The following table gives the outward shift of the neighbours and maximum shift of a host atom for 13 ruthenium vacancies. These values come from PET-MAD-S 1.6 calculations carried out in UPET.

| crystal | crystal structure | defect | mean outward shift of neighbours (Å) | max. shift of a host atom (Å) |
|---|---|---|---|---|
| RuB2 | Pmmn | Ru vacancy, cell of 23 atoms | -0.1 | 0.084 |
| V2RuMo | Heusler | Ru vacancy, cell of 31 atoms | 0.0 | 0.028 |
| Pt5Ru3 | C2/m | Ru vacancy (next to 5 Pt and 7 Ru), cell of 23 atoms | 0.0 | 0.077 |
| GaRu | P4/mmm | Ru vacancy, −1.5% biaxial strain in the (001) plane, cell of 31 atoms | 0.0 | 0.036 |
| TaNbRu6 | P4/mmm | Ru vacancy (next to 4 Nb and 8 Ru), cell of 31 atoms | 0.0 | 0.030 |
| Ru4Si3Ge | R3 | Ru vacancy (next to 2 Ge, 6 Ru and 5 Si), cell of 31 atoms | -0.1 | 0.220 |
| IrRu | P4/mmm | Ru vacancy, cell of 31 atoms | 0.0 | 0.012 |
| TaRu3 | Cu3Au type | Ru vacancy, cell of 31 atoms | 0.0 | 0.046 |
| TiRu | CsCl type | Ru vacancy, cell of 31 atoms | -0.1 | 0.054 |
| SrRuBi2 | I4/mmm | Ru vacancy, cell of 31 atoms | -0.2 | 0.277 |
| YRu2Si2 | I4/mmm | Ru vacancy, cell of 24 atoms | -0.1 | 0.104 |
| Al2RhRu | Pm | Ru vacancy (site 1 of 3), cell of 23 atoms | 0.0 | 0.027 |
| TiTaNb3Ru5 | Pm | Ru vacancy (site 4 of 5), cell of 29 atoms | 0.0 | 0.118 |

Values of the maximum shift of a host atom lie between 0.012 Å, for the Ru vacancy in IrRu, and 0.277 Å, for the Ru vacancy in SrRuBi2. The maximum shift of a host atom mostly decreases as the outward shift of the neighbours increases. The Ru vacancy in TiTaNb3Ru5 departs from this trend. Its outward shift of the neighbours is larger than that of the Ru vacancy in TiRu (0.0 Å against -0.1 Å), yet its maximum shift of a host atom is larger (0.118 Å against 0.054 Å).